## Density and volume per atom for a set of crystals that contain scandium

We report calculated density and volume per atom for 14 crystals that contain scandium. Calculations used PBE in the unnamed code. Mean atomic masses are derived from the formulae and do not result from the calculations.

```
crystal              density (g/cm³)  volume per atom (Å³)  mean atomic mass (u)
Sc3W (P6_3/mmc)                6.384                 20.73                 79.68
ScInTeSe (P6_3mc)              5.349                 28.43                 91.59
Sc2I (cubic Laves)             4.184                 28.68                 72.27
Cs3Sc2I9 (P6_3/mmc)            4.044                 47.83                116.48
Sr3Sc4Ta (P-43m)               3.910                 33.11                 77.95
Sc3ZrF2 (Pmmm)                 3.406                 21.46                 44.01
Sc2AlN3 (P6_3mc)               3.359                 13.09                 26.49
ScAl3N4 (Pmn2_1)               3.280                 11.51                 22.74
Sc3Al13N16 (Cm)                3.250                 11.33                 22.18
Sc2Br (I4/mmm)                 3.180                 29.56                 56.61
Sc5Al (P-62m)                  3.049                 22.85                 41.96
NaSc7 (Fm-3m)                  2.780                 25.21                 42.21
ScSi6 (Im-3m)                  2.421                 20.92                 30.50
ScAlN2 (Pmmm)                  2.089                 19.86                 24.99
```

The volume per atom of Cs3Sc2I9, 47.83 Å³, is the maximum of the set. The minimum, 11.33 Å³, belongs to Sc3Al13N16. The data show a general trend of volume per atom rising with mean atomic mass. Compared with NaSc7, Sc3W has a higher mean atomic mass (79.68 u against 42.21 u), while its volume per atom is smaller (20.73 Å³ against 25.21 Å³). The 4 crystals that contain nitrogen have a mean volume per atom of 13.95 Å³, against 27.88 Å³ for the remainder.